Please find below the formation energy and volume per atom of 9 crystals that contain tellurium, which I calculated with PBE in Quantum ESPRESSO. Unlike the other columns, the mean atomic mass is taken from the formula rather than from the calculations.

```
crystal      structure  mean atomic mass (u)  formation energy (eV/atom)  volume per atom (Å³)
Al2TeO6           Cmmm                    31                      -1.991                  10.1
MnCrTe2           Imm2                    91                      -0.065                  23.1
Nb3Te4          P6_3/m                   113                      -0.449                  26.5
Zn3HgTe2Se2       P3m1                   101                      -0.423                  28.2
Mg2TeS           P-4m2                    52                      -1.103                  28.3
GaInTeSe          Fmmm                    98                      -0.387                  29.3
GeBi2Te2Se2       Imm2                   129                      -0.143                  32.2
Zn3PbTe4          P3m1                   114                      -0.366                  33.4
CdPbTe2         Pmn2_1                   144                      -0.339                  34.8
```

- There is a general tendency for the mean atomic mass to be higher where the volume per atom is larger.
- For Mg2TeS and Nb3Te4 the tendency is reversed. The volume per atom is 28.3 Å³ for Mg2TeS and 26.5 Å³ for Nb3Te4, while the mean atomic mass is 52 u and 113 u, so that the mean atomic mass of Mg2TeS is lower despite its larger volume per atom.
- The volume per atom ranges from 10.1 Å³ for Al2TeO6 to 34.8 Å³ for CdPbTe2.
- For Zn3HgTe2Se2 and Mg2TeS, the volume per atom hardly differs (28.2 Å³ against 28.3 Å³), while the mean atomic mass differs clearly (101 u against 52 u).